## Calculated minimum direct gaps of crystals that contain oxygen

The following minimum direct gaps of 7 crystals that contain oxygen come from calculations I ran in Quantum ESPRESSO 7.5 with LDA. The geometries come from a prior relaxation with HSE06. Unlike the other columns, the mean atomic mass is fixed by the formula.

```
crystal    structure  minimum direct gap (eV)  mean atomic mass (u)
BaTiAl2O6        R32                      1.8                 33.52
ZrAl2PbO6        R32                      2.9                 44.84
SrWO4         I4_1/a                      4.5                 55.91
BaSrO2         P-3m1                      2.7                 64.24
La2O3          P-3m1                      3.8                 65.16
HfO2          Pca2_1                      4.6                 70.16
HfO2        P4_2/nmc                      4.7                 70.16
```

At the top end of minimum direct gap is HfO2 (P4_2/nmc) with 4.7 eV. At the bottom end is BaTiAl2O6 with 1.8 eV. As a rule, a higher mean atomic mass goes with a larger minimum direct gap in this table, with some exceptions. The tendency does not hold for BaSrO2 and ZrAl2PbO6. Although BaSrO2 has the higher mean atomic mass, 64.24 u compared with 44.84 u, its minimum direct gap of 2.7 eV is smaller than the 2.9 eV of ZrAl2PbO6.